Using SIESTA 5.4.2, the density, volume per atom and minimum direct gap of 15 crystals that contain indium were calculated with vdW-DF-C09. The results are set out in the table below.

```
crystal    structure  density (g/cm³)  volume per atom (Å³)  minimum direct gap (eV)
InSb3Se6         R3m              6.0                 26.52                    0.243
In6AsP5         P3m1              4.8                 26.49                    0.270
InS         P6_3/mmc              4.7                 26.19                    0.725
GaIn2AsP2      I-4m2              4.8                 24.97                    0.375
AlIn2AsP2      I-4m2              4.4                 24.91                    0.912
InPS4           I222              3.1                 24.31                    1.750
Ga2InP3           R3              4.3                 22.41                    0.828
Y2GaInO6       P-3m1              5.4                 14.16                    1.122
GaInN2          P3m1              6.4                 13.76                    0.235
ScInCu2O4       P2/m              5.5                 13.29                    1.346
InAlN2          P3m1              5.4                 13.16                    0.925
ZnIn2O4       spinel              6.6                 12.93                    1.210
LuScIn2N4       P2/m              8.4                 12.53                    1.859
In2O3         P3_121              7.4                 12.52                    0.325
In2MoO6        P-31m              6.5                 11.97                    1.968
```

Of all the crystals listed, InSb3Se6 has the largest volume per atom (26.52 Å³) and In2MoO6 the smallest (11.97 Å³). As a rule, though not always, the crystals whose volume per atom is larger are those whose density is lower. An exception is InSb3Se6: its volume per atom is larger than that of Ga2InP3 (26.52 Å³ against 22.41 Å³), yet its density is higher (6.0 g/cm³ against 4.3 g/cm³). Although the atoms of InSb3Se6 take up more room than those of Ga2InP3, InSb3Se6 has the higher density. The reason is its larger mean atomic mass, 95.39 u compared with 57.86 u, since density equals mean atomic mass over volume per atom. If we separate the 5 crystals that contain phosphorus from the rest, we find a mean volume per atom of 24.62 Å³ for them and of 15.70 Å³ for the others.